We report the longitudinal speed of sound, Fermi velocity and transverse speed of sound of 10 crystals that contain vanadium, calculated at the PBEsol level with VASP.

```
crystal   structure  longitudinal speed of sound (km/s)  mean Fermi velocity (×10⁵ m/s)  transverse speed of sound (km/s)
VAu2           Immm                                 3.9                             2.2                               1.8
HfVFe2      Heusler                                 5.1                             2.6                               2.3
VPd          P4/mmm                                 6.2                             3.9                               3.3
VNi3         I4/mmm                                 6.7                             2.7                               3.6
VRu3     Cu3Au type                                 6.8                             4.5                               3.7
NbVN2          P3m1                                 7.0                             2.7                               2.6
VSiGe          I4mm                                 7.3                             4.9                               4.5
TaVC2        P4/mmm                                 7.7                             5.3                               4.6
V2C           P-3m1                                 7.8                             2.2                               4.0
VN        rock salt                                 9.6                             4.5                               5.3
```

The transverse speed of sound is highest for VN (5.3 km/s) and lowest for VAu2 (1.8 km/s). Crystals with a higher longitudinal speed of sound tend to have a higher transverse speed of sound as well. For NbVN2 and VNi3 the pattern is reversed: NbVN2 leads in longitudinal speed of sound (7.0 km/s against 6.7 km/s), yet its transverse speed of sound is lower (2.6 km/s against 3.6 km/s).